**Calculated mean nearest-neighbour distance and band gap of crystals that contain oxygen**

The table below lists the mean nearest-neighbour distance and band gap of 15 crystals that contain oxygen, all calculated with PW91 in GPAW.

| crystal | structure | mean nearest-neighbour distance (Å) | band gap (eV) |
|---|---|---|---|
| Si2SnO6 | C222 | 1.67 | 3.255 |
| AlGaO3 | Cm | 1.86 | 2.805 |
| HfSiO4 | Cmmm | 1.87 | 1.799 |
| GeO2 | rutile | 1.90 | 1.149 |
| MgGa2O4 | spinel | 2.00 | 3.131 |
| LiGaO2 | R-3m | 2.07 | 3.650 |
| KScHf2O6 | Pmm2 | 2.08 | 3.619 |
| Mg3ZnO4 | Pm-3m | 2.13 | 2.196 |
| TiPbSO2 | P4mm | 2.15 | 1.043 |
| SnO2 | fluorite | 2.22 | 0.000 |
| BaCaSn2O6 | Fm-3m | 2.23 | 0.991 |
| HfPbO3 | cubic perovskite | 2.25 | 2.382 |
| HgO | zinc blende | 2.29 | 0.000 |
| CaO | rock salt | 2.42 | 3.700 |
| La2O3 | P-3m1 | 2.44 | 3.852 |

In this table, the mean nearest-neighbour distance does not rise or fall in any consistent way with the band gap. Among the 3 crystals that contain gallium, the mean band gap comes to 3.195 eV, whereas the other crystals average 1.999 eV.